Table of formation energy, density, volume per atom and band gap for crystals that contain yttrium

This entry recorded the formation energy, density, volume per atom and band gap of 11 crystals that contain yttrium. All values were calculated at the r2SCAN level with the unnamed plane-wave code.

```
crystal                   formation energy (eV/atom)  density (g/cm³)  volume per atom (Å³)  band gap (eV)
ThY3N4 (Pm-3m)                                 -1.91             7.47                 15.41            0.0
BaYSe2F (P4/mmm)                               -2.88             4.92                 27.20            2.0
Th3Y (Cu3Au type)                               0.04            10.08                 32.32            0.0
Y4CdAgHg2 (R-3m)                               -0.50             8.08                 25.11            0.0
YPt2SnP (P4/nmm)                               -0.93            10.69                 19.54            0.0
YNbO4 (P4/nbm)                                 -3.46             5.60                 12.15            4.1
Y3MgN (Pm-3m)                                  -0.85             4.36                 23.24            0.0
YAlBi2O6 (P4/mmm)                              -1.93             7.86                 13.31            0.0
YTiAl2O6 (I-42m)                               -3.26             4.98                  9.56            0.6
Y3TiN4 (Cmmm)                                  -1.84             5.84                 13.17            0.0
YScO3 (cubic perovskite)                       -3.37             4.77                 12.65            2.9
```

The crystals with the larger volume per atom generally also had the higher formation energy. An exception was BaYSe2F: its volume per atom of 27.20 Å³ was larger than the 19.54 Å³ of YPt2SnP, yet its formation energy, -2.88 eV/atom, was lower than that of YPt2SnP, -0.93 eV/atom. No crystal in the table exceeded Th3Y in volume per atom, which came to 32.32 Å³, and none fell below YTiAl2O6, at 9.56 Å³. The 4 crystals that contain oxygen had a mean volume per atom of 11.92 Å³, the others a mean of 22.28 Å³.